# Computed lattice parameter a and formation energy of crystals of space group P4mm that contain nitrogen

Listed here are 12 crystals of space group P4mm that contain nitrogen, each with its lattice parameter a and formation energy as calculated in Quantum ESPRESSO at the PBEsol level.

| crystal | a (Å) | formation energy (eV/atom) |
|---|---|---|
| YSc4AlN6 | 3.19 | −1.81 |
| CaNbNO2 | 3.81 | −2.33 |
| Ta3Nb3CN5 | 3.07 | −1.10 |
| ZrTi2NbN4 | 3.08 | −1.73 |
| Hf3Nb3CN5 | 3.15 | −1.45 |
| Ta3W3N4 | 3.02 | −0.81 |
| YScGa2N4 | 3.26 | −1.00 |
| BaNbNO2 | 4.04 | −2.35 |
| HfNb5CN5 | 3.12 | −1.25 |
| SrNbNO2 | 3.94 | −2.37 |
| Sc2AlInN4 | 3.15 | −1.25 |
| HfNb2WN2 | 3.12 | −0.72 |

Of all the crystals in the table, BaNbNO2 has the largest lattice parameter a at 4.04 Å, while Ta3W3N4 has the smallest at 3.02 Å. Sorting the table by formation energy shows the lattice parameter a mostly falling, so crystals with a higher formation energy usually have a smaller lattice parameter a. YScGa2N4 and ZrTi2NbN4 break the pattern: YScGa2N4 has the higher formation energy of the two (−1.00 eV/atom versus −1.73 eV/atom), and still its lattice parameter a (3.26 Å) is larger than that of ZrTi2NbN4 (3.08 Å). HfNb2WN2 and Ta3Nb3CN5 also go against the tendency. The formation energy of HfNb2WN2 is higher at −0.72 eV/atom, compared with −1.10 eV/atom for Ta3Nb3CN5, but its lattice parameter a is larger, 3.12 Å against 3.07 Å. A clean trend appears in the series CaNbNO2 3.81 Å, SrNbNO2 3.94 Å, BaNbNO2 4.04 Å: as one element is exchanged for the next one down its group, the lattice parameter a goes up at each step.